**Work function and density of states near the Fermi level for a set of films that contain nickel**

We report here the work function and density of states near the Fermi level of 11 films that contain nickel. Each value comes from an LDA calculation run in SIESTA. Structural relaxation had been done separately, with PBEsol, prior to the calculations reported here.

```
crystal	crystal structure	film	work function (eV)	DOS within 0.2 eV of the Fermi level (states/eV per atom)
Ni3Pd(110)	Pmmm	6.2 Å	5.37	1.91
Co2Ni3(001)	Immm	12.2 Å	4.31	1.30
MnAlNi2(110)	Heusler	4.0 Å	4.58	0.72
Ca5Co6Ni4Si10(100)	–	10 Å, Ni at the surface	3.91	0.62
BaCoNiAs2(100)	I-4m2	5.9 Å	3.05	0.62
TiAl6Ni(010)	C2/m	9.8 Å	4.17	0.60
NiGe(010)	Pnma	8.6 Å	4.76	0.51
Fe2CoNi3B6(010)	–	9 Å, Co at the surface	5.30	0.50
Ni3Sn2Bi2(110)	C2/m	11.6 Å	4.41	0.49
NiPtSiGe(010)	Pmc2_1	11.8 Å	4.82	0.47
Al4Ni3Pt(110)	P4/mmm	10.2 Å	4.81	0.42
```

The work function ranges from 3.05 eV for BaCoNiAs2(100) to 5.37 eV for Ni3Pd(110). Comparing the density of states near the Fermi level with the work function across the table reveals no consistent pattern.